For 12 crystals that contain silicon, we calculated the shear modulus and minimum optical phonon frequency with PBEsol, using the unnamed code, and the results are collected in the table below.

```
crystal,shear modulus (GPa),min. optical phonon at Γ (cm⁻¹)
Si2Ge3Sn (Imm2),47.2,61.2
ZnCuAgSiS4 (I-4),28.4,61.4
Sr3Si2P4 (C2/c),33.9,67.4
ZrPtSi (Pnma),111.1,79.6
Ti2IrSi2 (P4/mbm),125.0,82.6
VMo2SiC4 (P3m1),60.4,113.9
HfMoSi4 (P4/mmm),134.3,145.8
CoMoSi4 (P4/mmm),132.4,160.5
ScTiSi (P4/nmm),51.6,163.5
TiWSi4 (F222),134.4,183.1
HfSi4C5 (I-4),105.9,200.3
MoSi2 (I4/mmm),190.7,277.9
```

Of all the entries, MoSi2 reaches the highest shear modulus, 190.7 GPa, whereas ZnCuAgSiS4 shows the lowest, 28.4 GPa. The shear modulus and the minimum optical phonon frequency largely move together, so a higher shear modulus mostly comes with a higher minimum optical phonon frequency. The trend does not hold for Ti2IrSi2 and ScTiSi. Although the shear modulus of Ti2IrSi2, 125.0 GPa, is higher than that of ScTiSi, 51.6 GPa, its minimum optical phonon frequency is lower, at 82.6 cm⁻¹ against 163.5 cm⁻¹. The mean shear modulus is 129.4 GPa among the 4 crystals that contain molybdenum and 79.7 GPa among the rest.